### Films that contain cadmium: surface energy, mean nearest-neighbour distance and band gap

For 16 films that contain cadmium, we calculated the surface energy, mean nearest-neighbour distance and band gap with r2SCAN as implemented in VASP.

| crystal | crystal structure | film | surface energy (J/m²) | mean nearest-neighbour distance (Å) | band gap (eV) |
|---|---|---|---|---|---|
| CdSeO4(100) | Pmn2_1 | 6.6 Å | 0.440 | 1.7475 | 3.00 |
| ZnCdO2(010) | Cm | 8.5 Å | 0.961 | 1.9878 | 1.10 |
| MgZn2CdS4(010) | Cm | 9.8 Å | 0.488 | 2.3397 | 2.95 |
| ZnCdSeS(010) | Pmc2_1 | 21.1 Å | 0.421 | 2.4225 | 1.74 |
| Cd3SeS2(010) | Imm2 | 12.6 Å | 0.454 | 2.5238 | 1.68 |
| In4CdP4Se(11-20) | R3m | 6.3 Å | 0.688 | 2.5267 | 1.03 |
| CdSnAs2(11-20) | R-3m | 4.0 Å | 0.279 | 2.5283 | 1.49 |
| ZnCd2TeSe2(11-20) | P3m1 | 8.8 Å | 0.335 | 2.5444 | 1.83 |
| CdCl2(001) | Pnnm | 9.7 Å | 0.393 | 2.5518 | 3.07 |
| CdHgTeS(11-20) | R3m | 8.9 Å | 0.185 | 2.5879 | 1.43 |
| ZnCdTe2(11-20) | P3m1 | 4.4 Å | 0.209 | 2.6209 | 2.87 |
| Cd2TeSe(100) | Pmn2_1 | 4.4 Å | 0.239 | 2.6331 | 2.59 |
| Cd3TeSe2(10-10) | P6_3mc | 11.4 Å | 0.261 | 2.6545 | 1.28 |
| MgCdTe2(11-20) | P3m1 | 6.9 Å | 0.317 | 2.7586 | 2.63 |
| MgCdHgTe3(010) | Imm2 | 9.2 Å | 0.263 | 2.7748 | 1.65 |
| CdTe(11-20) | wurtzite | 13.8 Å | 0.237 | 2.8009 | 1.80 |

On the whole, the surface energy and the mean nearest-neighbour distance move in opposite directions, with a higher surface energy mostly matching a smaller mean nearest-neighbour distance. A departure from this pattern appears for MgCdHgTe3(010) and CdHgTeS(11-20). The surface energy is higher for MgCdHgTe3(010) (0.263 J/m²) than for CdHgTeS(11-20) (0.185 J/m²), yet the mean nearest-neighbour distance is larger for MgCdHgTe3(010) (2.7748 Å) than for CdHgTeS(11-20) (2.5879 Å). Of all crystals listed, ZnCdO2(010) has the highest surface energy (0.961 J/m²), while CdHgTeS(11-20) has the lowest surface energy (0.185 J/m²).